Comparing density of states near the Fermi level, net spin moment per atom and formation energy across crystals of space group I-4m2

Below are 8 crystals of space group I-4m2. Their density of states near the Fermi level, net spin moment per atom and formation energy come from calculations with PBE in Quantum ESPRESSO.

| crystal | DOS within 0.2 eV of the Fermi level (states/eV per atom) | net moment per atom (μB) | formation energy (eV/atom) |
|---|---|---|---|
| TiNbO4 | 0.583 | 0.111 | −2.779 |
| TiTaO4 | 0.692 | 0.131 | −2.844 |
| TiVO4 | 0.555 | 0.166 | −2.669 |
| BaCoCuAs2 | 0.822 | 0.202 | −0.489 |
| CdCu2O3 | 0.470 | 0.323 | −0.555 |
| Sr2MnRePb4 | 0.805 | 0.456 | 0.160 |
| CsFeMoP2 | 0.894 | 0.552 | −0.413 |
| CaFeCoBi2 | 0.855 | 0.920 | 0.041 |

The net spin moment per atom is largest for CaFeCoBi2, at 0.920 μB. It is smallest for TiNbO4, at 0.111 μB. In most cases, a larger net spin moment per atom goes with a higher formation energy. There may be exceptions. An exception is TiTaO4. Its net spin moment per atom is larger than that of TiNbO4, at 0.131 μB against 0.111 μB. Its formation energy is lower, though, at −2.844 eV/atom against −2.779 eV/atom. The mean net spin moment per atom is 0.136 μB for the 3 crystals that contain titanium. It is 0.491 μB for the other crystals.

Calculations of this kind do not tell us if each crystal can be made. Some of these crystals are only known on paper.